### Minimum direct gap and effective hole mass of crystals that contain phosphorus

I ran 14 crystals that contain phosphorus through VASP at the LAK level. The table gives their minimum direct gap and effective hole mass. The mean atomic mass only depends on the formula. It isn't one of the calculated values.

```
crystal	minimum direct gap (eV)	hole mass (mₑ)	mean atomic mass (u)
AlBSbP (P3m1)	1.6	0.267	47.63
AlIn3P4 (Pm)	1.9	0.314	61.92
BaZnPF (P4/nmm)	1.1	0.568	63.17
Al5AsP4 (I-4m2)	2.4	0.408	33.37
GaInP2 (P-4m2)	1.6	0.228	61.62
Al2InP3 (P3m1)	2.8	0.369	43.62
Al5As4P (I-4m2)	2.3	0.304	46.56
Ga5AsP4 (I-4m2)	2.1	0.249	54.74
GaP (wurtzite)	2.1	0.300	50.35
Ga2In3P5 (I-4m2)	1.6	0.242	63.88
InP (wurtzite)	1.4	0.243	72.90
Li5PS4Cl2 (Amm2)	3.5	1.599	22.07
KPH2SO3 (Cm)	5.4	6.237	19.02
BiPSe4 (Cmcm)	0.9	0.977	92.64
```

There is a rough inverse trend. A larger minimum direct gap mostly comes with a lower mean atomic mass. AlBSbP and AlIn3P4 are a counterexample. With 1.9 eV against 1.6 eV, AlIn3P4 has the larger minimum direct gap. But its mean atomic mass is higher: 61.92 u, against 47.63 u for AlBSbP. The minimum direct gap ranges from 0.9 eV for BiPSe4 to 5.4 eV for KPH2SO3.